**Crystals of space group P-3m1 that contain boron: calculated lattice parameter a and density**

Using UPET with PET-OMAD-S, lattice parameter a and density were calculated for 6 crystals of space group P-3m1 that contain boron. The table gives the results. Mean atomic mass follows from the chemical formula alone and is given for comparison. Whether each crystal can actually be made is not settled by these calculations. Some are only on paper.

| crystal | mean atomic mass (u) | a (Å) | density (g/cm³) |
|---|---|---|---|
| LiAgSi2B2 | 32.1 | 3.4230 | 4.050 |
| Zr4In2BO | 77.7 | 3.3697 | 7.152 |
| Ta2Nb2BC | 95.1 | 3.1364 | 11.224 |
| Ta3SiB2 | 98.8 | 3.2386 | 12.126 |
| In2BSb3 | 101.0 | 3.4625 | 7.217 |
| Hf4Mo2BN | 116.3 | 3.1736 | 12.359 |

In general, the density falls as the lattice parameter a rises, with a few departures. Compare Ta3SiB2 with Ta2Nb2BC. The lattice parameter a of Ta3SiB2 is 3.2386 Å, that of Ta2Nb2BC 3.1364 Å, and yet the density of Ta3SiB2 (12.126 g/cm³) is higher than that of Ta2Nb2BC (11.224 g/cm³).